Here you find 9 crystals that contain magnesium with their volume per atom, density and formation energy, all calculated with SevenNet-0+D3(BJ) using SevenNet.

```json
[
  {"crystal": "MgZn2S3 (C222_1)", "volume per atom (Å³)": 20.430, "density (g/cm³)": 3.404, "formation energy (eV/atom)": -1.0708},
  {"crystal": "Mg2SiGeO6 (R3)", "volume per atom (Å³)": 9.371, "density (g/cm³)": 4.347, "formation energy (eV/atom)": -2.5468},
  {"crystal": "MgCdH4O4 (C2/m)", "volume per atom (Å³)": 9.048, "density (g/cm³)": 3.757, "formation energy (eV/atom)": -1.4675},
  {"crystal": "Mg3Zn2O5 (Immm)", "volume per atom (Å³)": 9.575, "density (g/cm³)": 4.919, "formation energy (eV/atom)": -2.2846},
  {"crystal": "Mg2Zn3O5 (R3m)", "volume per atom (Å³)": 12.074, "density (g/cm³)": 4.466, "formation energy (eV/atom)": -1.9774},
  {"crystal": "MgZnF4 (P-42_1m)", "volume per atom (Å³)": 11.527, "density (g/cm³)": 3.978, "formation energy (eV/atom)": -2.9121},
  {"crystal": "MgHgTe2 (R3m)", "volume per atom (Å³)": 34.033, "density (g/cm³)": 5.856, "formation energy (eV/atom)": -0.4493},
  {"crystal": "MgZnCl4 (P2/m)", "volume per atom (Å³)": 21.951, "density (g/cm³)": 2.918, "formation energy (eV/atom)": -1.6460},
  {"crystal": "MgGeAs2 (I-42d)", "volume per atom (Å³)": 24.475, "density (g/cm³)": 4.186, "formation energy (eV/atom)": -0.2481}
]
```

- I see a tendency for formation energy and volume per atom to go up together, with some exceptions.
- There are exceptions, such as MgCdH4O4 and MgZnF4: MgCdH4O4 has the higher formation energy (-1.4675 eV/atom against -2.9121 eV/atom), yet its volume per atom is smaller (9.048 Å³ against 11.527 Å³).
- Of all entries, MgHgTe2 has the largest volume per atom, at 34.033 Å³, and MgCdH4O4 the smallest, at 9.048 Å³.